Results for crystals that contain rhodium: density of states near the Fermi level, formation energy and mean nearest-neighbour distance

The table gives density of states near the Fermi level, formation energy and mean nearest-neighbour distance of 9 crystals that contain rhodium. These are calculated values, obtained with BEEF-vdW in VASP. The calculations do not give the mean atomic mass. The formula fixes it.

| crystal | DOS within 0.2 eV of the Fermi level (states/eV per atom) | formation energy (eV/atom) | mean atomic mass (u) | mean nearest-neighbour distance (Å) |
|---|---|---|---|---|
| Cu2Rh (CdI2 type) | 0.9 | 0.03 | 76.7 | 2.602 |
| PtRhMo6 (Pm-3) | 1.3 | -0.03 | 109.2 | 2.562 |
| PtRhMo2 (Pmm2) | 0.6 | -0.25 | 122.5 | 2.752 |
| In2Rh (antifluorite) | 0.6 | -0.26 | 110.8 | 2.790 |
| In2Rh (P4/mmm) | 0.5 | -0.27 | 110.8 | 2.794 |
| Al4CuRh (C2/m) | 0.3 | -0.41 | 45.7 | 2.641 |
| TaRh (P4/mmm) | 0.8 | -0.45 | 141.9 | 2.809 |
| Al4Co2RhRu (I4/mmm) | 0.3 | -0.75 | 53.7 | 2.529 |
| NbAl5Rh4 (P4/mmm) | 0.3 | -0.93 | 63.9 | 2.623 |

In most cases, a larger mean nearest-neighbour distance goes with a higher mean atomic mass. Compare Al4CuRh and PtRhMo6. Mean nearest-neighbour distance: 2.641 Å and 2.562 Å. Mean atomic mass: 45.7 u and 109.2 u. So Al4CuRh has the larger mean nearest-neighbour distance but the lower mean atomic mass. The mean nearest-neighbour distance of TaRh is the largest in the set (2.809 Å). The mean nearest-neighbour distance of Al4Co2RhRu is the smallest (2.529 Å).